# Volume per atom and density for crystals of three elements

For 11 crystals of three elements, the volume per atom and density below were calculated with CHGNet 0.3.0 using the chgnet package. Mean atomic masses follow from the formulas, not from the calculations.

```
crystal           structure  volume per atom (Å³)  density (g/cm³)  mean atomic mass (u)
KCdI3      cubic perovskite                 43.25              4.1                106.44
SrGa2Se4               Cccm                 28.37              4.5                 77.56
CdSiAs2               I-42d                 24.79              4.9                 72.58
LaNi2Si2             I4/mmm                 16.36              6.3                 62.49
BaNbO3     cubic perovskite                 14.32              6.5                 55.65
SnPbO3     cubic perovskite                 14.05              8.8                 74.78
Mn3Co3Sn2              Amm2                 13.92              8.6                 72.38
FeHS2                  Cmcm                 13.90              3.6                 30.24
BiFeO3                  R3c                 12.84              8.1                 62.56
HfGeO4                I-4m2                 12.61              6.9                 52.52
NiWO4                  P2/c                 11.22              7.6                 51.09
```

The volume per atom is largest for KCdI3 and smallest for NiWO4, at 43.25 Å³ and 11.22 Å³. Crystals with a larger volume per atom mostly have a higher mean atomic mass. LaNi2Si2 is an exception: its volume per atom is larger than that of SnPbO3 (16.36 Å³ against 14.05 Å³), yet its mean atomic mass is lower (62.49 u against 74.78 u). The volume per atom of SnPbO3 (14.05 Å³) nearly matches that of FeHS2 (13.90 Å³), while the mean atomic mass differs clearly, 74.78 u against 30.24 u.